Results for crystals of space group R3 that contain oxygen: lattice parameters a

This table collects calculated values of lattice parameters a for 10 crystals of space group R3 that contain oxygen. The calculations used PET-MAD-S 1.6 as implemented in UPET. The column of mean atomic masses is taken from the formulas rather than computed.

```
crystal    mean atomic mass (u)   a (Å)
Y3AlO6                    38.97  5.5394
Cd2WGeO6                  57.73  5.5240
Y2GaInO6                  45.83  5.5100
YGaIn2O6                  48.43  5.4345
Cd2GeSnO6                 51.22  5.4012
HfCd2GeO6                 57.19  5.3376
ScGaO3                    32.54  5.2488
Li2TaNbO6                 38.37  5.2050
ScAl2GaO6                 26.46  4.9704
Al3GaO6                   24.67  4.8217
```

The lattice parameter a is largest for Y3AlO6 (5.5394 Å). It is smallest for Al3GaO6 (4.8217 Å). The mean atomic mass broadly follows the lattice parameter a.

Compare Y3AlO6 with HfCd2GeO6. The lattice parameter a is 5.5394 Å for Y3AlO6 and 5.3376 Å for HfCd2GeO6. The mean atomic mass, however, is 38.97 u for Y3AlO6 and 57.19 u for HfCd2GeO6, so it is lower for Y3AlO6. The tendency also fails for Y2GaInO6 and Cd2GeSnO6. The lattice parameter a is larger for Y2GaInO6 (5.5100 Å) than for Cd2GeSnO6 (5.4012 Å). The mean atomic mass, by contrast, is lower for Y2GaInO6 (45.83 u) than for Cd2GeSnO6 (51.22 u). For the 3 crystals that contain yttrium, the mean lattice parameter a is 5.4946 Å. It is 5.2155 Å for all other crystals. With a lattice parameter a of 5.5394 Å, Y3AlO6 is close to Cd2WGeO6 at 5.5240 Å. Its mean atomic mass of 38.97 u, however, lies well apart from the 57.73 u of Cd2WGeO6.